# Calculated outward shift of the neighbours, maximum shift of a host atom and defect formation energy for point defects in crystals that contain carbon

Using PET-MAD-S 1.6 in UPET 0.3.1, we calculated the outward shift of the neighbours, maximum shift of a host atom and defect formation energy of 14 point defects in crystals that contain carbon, which the table below summarizes.

| crystal | crystal structure | defect | mean outward shift of neighbours (Å) | max. shift of a host atom (Å) | defect formation energy (eV) |
|---|---|---|---|---|---|
| Hf2Ti2CN3 | P4/mmm | Hf-on-Ti antisite, cell of 32 atoms | 0.028 | 0.04 | -0.053 |
| Ti5Si3C | P6_3/mcm | Si-on-C antisite, cell of 36 atoms | 0.225 | 0.23 | 1.750 |
| Si3C | P3m1 | Si vacancy (next to 3 C), cell of 35 atoms | 0.023 | 2.17 | -0.307 |
| TaSi3C4 | P3m1 | C-on-Si antisite (site 1 of 3), cell of 32 atoms | -0.178 | 0.18 | 4.618 |
| Si5GeC4 | I-4 | Ge-on-Si antisite (4-fold site), cell of 40 atoms | 0.076 | 0.08 | 1.161 |
| Si3GeSn2C4 | Cm | Ge-on-Si antisite (site 2 of 3), cell of 30 atoms | 0.080 | 0.24 | 1.029 |
| Zr3HfCN3 | Pmmm | Hf-on-Zr antisite (site 1 of 2), cell of 32 atoms | -0.026 | 0.03 | -0.009 |
| Ta3NbC4 | Pmmm | C vacancy (site 2 of 3), cell of 31 atoms | 0.051 | 0.07 | 0.555 |
| ZrHf3C4 | R-3m | Hf vacancy (site 1 of 2), cell of 31 atoms | 0.077 | 0.08 | 9.462 |
| Ti8CN3 | P-4m2 | N vacancy (site 2 of 2), cell of 23 atoms | 0.022 | 0.05 | 4.985 |
| Si6GeSnC6 | R3m | C-on-Si antisite (site 2 of 6), cell of 42 atoms | -0.173 | 0.69 | 3.468 |
| TiVRuC | P-3m1 | C vacancy (next to 6 V), cell of 31 atoms | 0.051 | 0.05 | 1.934 |
| ZrNb3C2N2 | P3m1 | N vacancy (next to 6 Nb), cell of 31 atoms | 0.014 | 0.09 | 2.299 |
| TaNbC | P3m1 | C vacancy, cell of 26 atoms | 0.038 | 0.04 | 2.677 |

The largest maximum shift of a host atom in the set belongs to the Si vacancy in Si3C, at 2.17 Å, while the Hf-on-Zr antisite in Zr3HfCN3 has the smallest maximum shift of a host atom, at 0.03 Å. No systematic trend connects the maximum shift of a host atom with the outward shift of the neighbours in the table. Separating the 6 crystals that contain silicon from the rest gives a mean maximum shift of a host atom of 0.60 Å for this group and 0.06 Å for the remainder.